Listed are 8 films that contain titanium. For each, ionisation energy, band gap, mean nearest-neighbour distance and electron affinity were calculated with PBEsol, using VASP 6.6.1.

\begin{tabular}{lrrrrrr}
\hline
crystal & crystal structure & film & ionisation energy (eV) & band gap (eV) & mean nearest-neighbour distance (Å) & electron affinity (eV) \\
\hline
Cs2TiBr2Cl4(110) & Imm2 & 12.0 Å & 6.147 & 1.776 & 2.649 & 4.370 \\
TiGeO4(100) & Pmn2\_1 & 8.7 Å & 6.483 & 2.160 & 1.803 & 4.323 \\
MgTi2O5(001) & Cmcm & 15.0 Å & 6.125 & 2.227 & 1.857 & 3.898 \\
TiSnO4(100) & I-4m2 & 7.7 Å & 7.148 & 2.734 & 1.916 & 4.414 \\
MgTiO3(001) & C2/m & 19.1 Å & 6.481 & 2.851 & 1.899 & 3.630 \\
TiO2(10-11) & P3\_221 & 7.8 Å & 7.916 & 3.414 & 1.808 & 4.502 \\
HfTiO4(110) & Pmc2\_1 & 7.1 Å & 7.584 & 3.532 & 1.863 & 4.052 \\
ZrTiO4(100) & C2/m & 6.1 Å & 7.676 & 3.626 & 1.895 & 4.050 \\
\hline
\end{tabular}

Ionisation energy and band gap tend to rise together across the table. Cs2TiBr2Cl4(110) and MgTi2O5(001) do not follow this tendency. The ionisation energy of Cs2TiBr2Cl4(110) is higher (6.147 eV vs. 6.125 eV), yet its band gap is smaller than that of MgTi2O5(001) (1.776 eV vs. 2.227 eV). The largest value of band gap belongs to ZrTiO4(100) (3.626 eV), the smallest to Cs2TiBr2Cl4(110) (1.776 eV).